Computed density and volume per atom for crystals that contain molybdenum

The table below lists the density and volume per atom of 15 crystals that contain molybdenum, which I calculated with rev-vdW-DF2 in VASP 6.6.1. I derived the mean atomic mass from the chemical formula, not from the calculations.

```
crystal       structure  density (g/cm³)  mean atomic mass (u)  volume per atom (Å³)
W3MoTe8            Imm2              9.1                 139.0                25.433
Mo2GePbTe6           R3              6.9                 123.7                29.836
TiMoTe4          Pmn2_1              7.1                 109.0                25.497
MoSn3Te4Se4        P3m1              6.6                 106.5                26.857
Mo2Te2SeS         P-6m2              7.0                  93.0                22.040
Mo4Te3Se3S2          Pm              6.8                  89.0                21.808
VWMo2Se8           Pmm2              7.2                  88.2                20.336
TiReMo2Se8        P-6m2              7.0                  88.1                20.777
MoTeS            P6_3mc              6.7                  85.2                21.121
MoSe2         CdI2 type              6.9                  84.6                20.335
ReMo3TeSe2S5         Pm              6.6                  76.7                19.348
Ti2NiMo          P4/mmm              7.2                  62.6                14.504
MoB                Cmcm              8.6                  53.4                10.331
MoS2             P2_1/m              4.9                  53.4                18.102
CrMoS4            P-6m2              4.5                  46.0                16.955
```

In this set, the volume per atom is largest for Mo2GePbTe6 and smallest for MoB. There is a general tendency for the volume per atom to be larger when the mean atomic mass is higher. For W3MoTe8 and MoSn3Te4Se4, the trend is reversed: W3MoTe8 has the higher mean atomic mass of the two (139.0 u and 106.5 u), but the volume per atom of W3MoTe8 (25.433 Å³) is smaller than that of MoSn3Te4Se4 (26.857 Å³). Averaged over the 8 crystals that contain tellurium, the volume per atom is 23.992 Å³. For the remaining crystals, the mean is 17.334 Å³.